The table below lists the density and band gap of 13 crystals that contain caesium, calculated with PBEsol in Quantum ESPRESSO.

| crystal | density (g/cm³) | band gap (eV) |
|---|---|---|
| CsSrCl3 (Cmcm) | 3.270 | 5.31 |
| Cs2NaYCl6 (Fm-3m) | 3.241 | 5.04 |
| Cs2LiYCl6 (Fm-3m) | 3.439 | 4.85 |
| Cs2BrF (P4/mbm) | 4.457 | 3.99 |
| Cs3AuTe (P6_3/mmc) | 3.994 | 2.00 |
| Cs2AgSbCl6 (Fm-3m) | 3.980 | 1.12 |
| CsNbS3 (Amm2) | 3.892 | 0.95 |
| Cs2AgSbBr6 (Fm-3m) | 4.766 | 0.64 |
| Cs2AgSbI6 (Fm-3m) | 5.051 | 0.21 |
| Cs2HgBiF6 (Fm-3m) | 5.990 | 0.00 |
| CsW2O6 (Fd-3m) | 7.171 | 0.00 |
| Cs2AlAgH6 (Fm-3m) | 4.824 | 0.00 |
| CsAgF3 (I4/mcm) | 5.764 | 0.00 |

The density ranges from 3.241 g/cm³ for Cs2NaYCl6 up to 7.171 g/cm³ for CsW2O6. Where the band gap is larger, the density is usually lower. One pair that goes against it is Cs2BrF (band gap 3.99 eV, density 4.457 g/cm³) and CsNbS3 (band gap 0.95 eV, density 3.892 g/cm³). Cs2BrF has the larger band gap, yet its density is higher. Mean density: 3.482 g/cm³ for the 4 crystals that contain chlorine, 5.101 g/cm³ for all others. Calculations like these do not tell us whether all of these crystals can be made. Some of them exist only on paper.